The formation energy, volume per atom, minimum direct gap and effective electron mass in the following table are calculated values. They were obtained with PBEsol in VASP for 9 crystals of space group P-3m1 that contain oxygen.

| crystal | formation energy (eV/atom) | volume per atom (Å³) | minimum direct gap (eV) | electron mass (mₑ) |
|---|---|---|---|---|
| LaIn2BiO6 | −2.007 | 15.3 | 2.414 | 0.58 |
| Y3ScO6 | −3.471 | 14.4 | 3.317 | 0.48 |
| Sr3ZrHf2O9 | −3.436 | 13.9 | 3.776 | 0.48 |
| LaGa2BiO6 | −2.103 | 13.7 | 2.636 | 0.53 |
| LaAl2BiO6 | −2.591 | 13.1 | 2.472 | 0.46 |
| LaYAl2O6 | −3.253 | 12.5 | 3.689 | 0.40 |
| AlIn2Cu3O6 | −1.424 | 12.4 | 0.972 | 0.55 |
| LuScGa2O6 | −2.846 | 11.3 | 2.978 | 0.35 |
| Mg2CdO3 | −2.197 | 10.6 | 2.167 | 0.27 |

With 0.58 mₑ, the effective electron mass of LaIn2BiO6 is the largest in this table. The effective electron mass of Mg2CdO3, 0.27 mₑ, is the smallest. If you compare the volume per atom and the effective electron mass column, you will see that a larger volume per atom mostly goes with a larger effective electron mass.

Not every pair fits. Take Y3ScO6 (volume per atom 14.4 Å³, effective electron mass 0.48 mₑ) and AlIn2Cu3O6 (volume per atom 12.4 Å³, effective electron mass 0.55 mₑ): Y3ScO6 has the larger volume per atom, yet its effective electron mass is smaller. LaYAl2O6 (volume per atom 12.5 Å³, effective electron mass 0.40 mₑ) and AlIn2Cu3O6 (volume per atom 12.4 Å³, effective electron mass 0.55 mₑ) show that two crystals with nearly equal volume per atom can differ clearly in effective electron mass.